The following entries cover 11 crystals that contain magnesium. Their band gap and mean nearest-neighbour distance are calculated values, obtained with PBE in VASP 6.6.1.

| crystal | structure | band gap (eV) | mean nearest-neighbour distance (Å) |
|---|---|---|---|
| MgHfCu2O4 | P-6m2 | 0.000 | 2.06 |
| LiMg2 | P6_3/mmc | 0.000 | 3.06 |
| MgTiCl3 | Cmcm | 0.000 | 2.49 |
| MgCr4FeO8 | Imm2 | 0.000 | 1.99 |
| MgZn2 | C2/c | 0.000 | 2.80 |
| Mg2Ni3P | R-3m | 0.000 | 2.43 |
| Mg2SiSnN4 | P2_1 | 2.169 | 1.91 |
| LaMgAlO4 | I4mm | 2.198 | 1.89 |
| Mg7CdO8 | P2/m | 2.959 | 2.13 |
| MgWH2O5 | P-1 | 4.645 | 1.55 |
| MgP2O6 | C2/c | 5.549 | 1.58 |

On the whole, the mean nearest-neighbour distance is smaller where the band gap is larger. Compared with MgCr4FeO8, Mg7CdO8 has the larger band gap (2.959 eV against 0.000 eV) and yet the larger mean nearest-neighbour distance (2.13 Å against 1.99 Å).

With PBE, calculated band gaps are generally smaller than those measured.